# Defect formation energy, outward shift of the neighbours and maximum shift of a host atom of sulfur vacancies

The values in this table are calculated defect formation energy, outward shift of the neighbours and maximum shift of a host atom for 7 sulfur vacancies, obtained with MACE-MPA-0+D3(BJ) as implemented in MACE.

| crystal | crystal structure | defect | defect formation energy (eV) | mean outward shift of neighbours (Å) | max. shift of a host atom (Å) |
|---|---|---|---|---|---|
| Sn4Se3S5 | P3m1 | S vacancy (site 1 of 5), cell of 35 atoms | 1.701 | 0.1 | 0.64 |
| AlGaS3 | R3c | S vacancy, cell of 39 atoms | 2.598 | −0.1 | 0.94 |
| CdS | zinc blende | S vacancy, cell of 31 atoms | 1.427 | −0.4 | 0.62 |
| Mo2SeS3 | P3m1 | S vacancy (site 3 of 3), cell of 23 atoms | 3.155 | 0.0 | 0.09 |
| ZrSnS4 | P3m1 | S vacancy (site 1 of 4), cell of 23 atoms | 1.911 | 0.0 | 0.62 |
| W2SeS3 | Pmm2 | S vacancy (site 1 of 3), cell of 23 atoms | 3.220 | −0.1 | 0.14 |
| Mo4TeSeS6 | P3m1 | S vacancy (site 2 of 6), cell of 35 atoms | 3.112 | 0.0 | 0.19 |

The highest defect formation energy in the table belongs to the S vacancy in W2SeS3, at 3.220 eV, and the lowest to the S vacancy in CdS, at 1.427 eV. Crystals with a larger maximum shift of a host atom mostly have a lower defect formation energy.

The S vacancy in AlGaS3 and the S vacancy in CdS go against this tendency. The maximum shift of a host atom of the S vacancy in AlGaS3 is larger (0.94 Å against 0.62 Å), yet its defect formation energy is higher: 2.598 eV against 1.427 eV. The 4 crystals that contain selenium have a mean defect formation energy of 2.797 eV, the others one of 1.979 eV. Only neutral defects are considered. Atoms removed or added are exchanged with the pure elements.